For 14 crystals of the CsCl type, this entry gives lattice parameter a and elastic constant C11 as obtained from PBE calculations in GPAW.

\begin{tabular}{lrr}
\hline
crystal & a (Å) & C11 (GPa) \\
\hline
ScCu & 3.2595 & 129.0 \\
GaNi & 2.9208 & 178.3 \\
ZnNi & 2.8893 & 140.9 \\
LuAu & 3.5363 & 139.1 \\
FePd & 3.0527 & 116.7 \\
InCu & 3.2897 & 66.0 \\
RuGe & 3.0338 & 391.1 \\
ScCd & 3.5363 & 87.2 \\
MgAg & 3.3343 & 79.8 \\
RbCl & 3.9944 & 40.0 \\
AgSn & 3.5631 & 58.2 \\
CaY & 4.1532 & 33.6 \\
AgPb & 3.6571 & 57.0 \\
CaHg & 3.8061 & 53.8 \\
\hline
\end{tabular}

Crystals with a higher elastic constant C11 tend to have a smaller lattice parameter a. Compared with InCu, LuAu has a higher elastic constant C11, 139.1 GPa against 66.0 GPa. Even so, its lattice parameter a of 3.5363 Å is larger than that of InCu, 3.2897 Å. ZnNi and LuAu have nearly the same elastic constant C11, 140.9 GPa and 139.1 GPa, but clearly different lattice parameters a, 2.8893 Å and 3.5363 Å.